Films with (11-20) faces: surface energy and mean nearest-neighbour distance

Listed here are 17 films with (11-20) faces with their surface energy and mean nearest-neighbour distance, calculated with PET-OMat-S in UPET 0.3.1.

| crystal | crystal structure | film | surface energy (J/m²) | mean nearest-neighbour distance (Å) |
|---|---|---|---|---|
| CaMg(11-20) | R-3m | 7.4 Å | 0.431 | 3.3148 |
| MgCd3Te4(11-20) | R3m | 4.6 Å | 0.183 | 2.7760 |
| AlIn2Sb3(11-20) | P3m1 | 9.1 Å | 0.385 | 2.7734 |
| Mg2AsI(11-20) | P3m1 | 4.1 Å | 0.297 | 2.7487 |
| Cd5Te4S(11-20) | R3m | 6.9 Å | 0.202 | 2.7309 |
| GaInSb2(11-20) | P3m1 | 4.5 Å | 0.302 | 2.6931 |
| GaAlSb2(11-20) | R3m | 8.8 Å | 0.496 | 2.6810 |
| Al2InSb3(11-20) | P3m1 | 4.5 Å | 0.384 | 2.6802 |
| Al3CuAg(11-20) | P3m1 | 6.3 Å | 0.831 | 2.5545 |
| Si2Ge3Pb(11-20) | P3m1 | 4.1 Å | 0.657 | 2.4646 |
| Zn3TeSeS(11-20) | P3m1 | 8.2 Å | 0.208 | 2.4052 |
| FeCo(11-20) | WC type | 4.8 Å | 2.333 | 2.3310 |
| Ni2PtSi4(11-20) | R-3m | 3.7 Å | 1.318 | 2.2616 |
| ZrNbN2(11-20) | P-6m2 | 7.7 Å | 2.135 | 2.1468 |
| HfTaN2(11-20) | P-6m2 | 4.6 Å | 2.121 | 2.0532 |
| NbVC2(11-20) | P-6m2 | 7.3 Å | 2.353 | 2.0358 |
| WSiC2(11-20) | R3m | 4.6 Å | 1.959 | 1.8743 |

The surface energy is highest for NbVC2(11-20) and lowest for MgCd3Te4(11-20). In general, a higher surface energy goes with a smaller mean nearest-neighbour distance, with some exceptions.

The tendency does not hold for CaMg(11-20) and Zn3TeSeS(11-20). Although the surface energy of CaMg(11-20) is higher (0.431 J/m² against 0.208 J/m²), its mean nearest-neighbour distance is larger (3.3148 Å against 2.4052 Å). Averaged over the 3 crystals that contain tellurium, the surface energy is 0.198 J/m². The other crystals average 1.143 J/m².